# Films with (100) faces: electron affinity, ionisation energy and minimum direct gap

The table lists 9 films with (100) faces with their electron affinity, ionisation energy and minimum direct gap. Every value comes from my PBE calculations in CP2K. The structures themselves come from an earlier relaxation with PBEsol.

| crystal | crystal structure | film | electron affinity (eV) | ionisation energy (eV) | minimum direct gap (eV) |
|---|---|---|---|---|---|
| HfO2(100) | P4_2/nmc | 10.7 Å | 1.9 | 5.7 | 3.920 |
| AlBN2(100) | Pmn2_1 | 9.9 Å | 2.2 | 5.2 | 2.983 |
| Li2ScInO4(100) | I-4m2 | 4.2 Å | 2.9 | 5.4 | 2.747 |
| ZrHfO4(100) | I-4m2 | 6.0 Å | 2.9 | 6.6 | 3.942 |
| SiGe(100) | Iba2 | 6.8 Å, H-capped | 3.7 | 4.3 | 0.881 |
| SiGe3Sn2(100) | Imm2 | 6.3 Å, H-capped | 3.8 | 4.5 | 0.773 |
| AgBiTeO(100) | P4/nmm | 4.1 Å | 3.8 | 4.3 | 0.860 |
| Hf4P4C(100) | I4/mmm | 4.5 Å | 3.9 | 4.5 | 0.570 |
| Al2Ga3Sb4P(100) | Imm2 | 4.2 Å | 4.2 | 4.8 | 0.572 |

There is a loose tendency for crystals with a larger minimum direct gap to have a smaller electron affinity. An exception I noticed is ZrHfO4(100): its minimum direct gap of 3.942 eV is above the 2.983 eV of AlBN2(100), but its electron affinity, 2.9 eV, is larger than the 2.2 eV I get for AlBN2(100). The minimum direct gap ranges from 0.570 eV for Hf4P4C(100) up to 3.942 eV for ZrHfO4(100).